Below are the change in volume per atom, density of states near the Fermi level, substitution energy and distance to the site's neighbours of 12 point defects in crystals that contain silicon. The calculations used PBEsol as implemented in the unnamed plane-wave code.

| crystal | crystal structure | defect | change in volume (%) | DOS within 0.4 eV of the Fermi level (states/eV per atom) | substitution energy (eV) | mean distance to neighbours (Å) |
|---|---|---|---|---|---|---|
| HfTiSi4 | F222 | Ta-doped, cell of 36 atoms | -0.92 | 0.3 | -0.09 | 2.6947 |
| Pd2Pt2Si3Ge | Pm | Ga-doped, cell of 32 atoms | -0.27 | 0.3 | -0.57 | 2.6382 |
| Co2Si | Pnma | Ni-doped, cell of 24 atoms | 0.28 | 0.9 | -0.11 | 2.4974 |
| YRu2Si2 | I4/mmm | Ce-doped, cell of 25 atoms | 0.35 | 0.7 | 0.28 | 3.2083 |
| ZrTi3Si8 | Amm2 | Ga-doped, cell of 36 atoms | 0.38 | 0.3 | 0.09 | 2.6258 |
| Ti2NiPtSi2 | Pmn2_1 | Ag-doped, cell of 24 atoms | 0.66 | 0.5 | 2.45 | 2.7156 |
| TiWSiGe | Pmm2 | Nb-doped, cell of 32 atoms | 0.67 | 0.5 | -0.67 | 2.8181 |
| Si5Sn3 | P1 | Sb-doped, cell of 32 atoms | 1.97 | 0.2 | 0.27 | 2.7590 |
| ZrTiSi4 | Amm2 | Sb-doped, cell of 30 atoms | 2.25 | 0.3 | 1.23 | 2.8289 |
| Nb2Si3C5 | P3m1 | Ge-doped, cell of 40 atoms | 2.47 | 0.3 | 2.44 | 2.4115 |
| SiGe2Pb | P-4m2 | Sb-doped, cell of 32 atoms | 2.59 | 0.2 | 0.36 | 2.7068 |
| FeSi | CsCl type | Sb-doped, cell of 32 atoms | 3.20 | 0.7 | 3.75 | 2.4544 |

Compared pair by pair, the crystal whose substitution energy is higher usually has the larger change in volume per atom too. Ta-doped HfTiSi4 and Nb-doped TiWSiGe go against this tendency. Ta-doped HfTiSi4 has the higher substitution energy (-0.09 eV against -0.67 eV), yet its change in volume per atom is smaller: -0.92 % against 0.67 %. The 3 crystals that contain germanium have a mean substitution energy of -0.29 eV, the others a mean of 1.15 eV. Similar substitution energies do not guarantee similar changes in volume per atom: Ag-doped Ti2NiPtSi2 has 2.45 eV and 0.66 %, Ge-doped Nb2Si3C5 has 2.44 eV and 2.47 %. The defects are neutral. Their energies refer to atoms exchanged with the pure elements.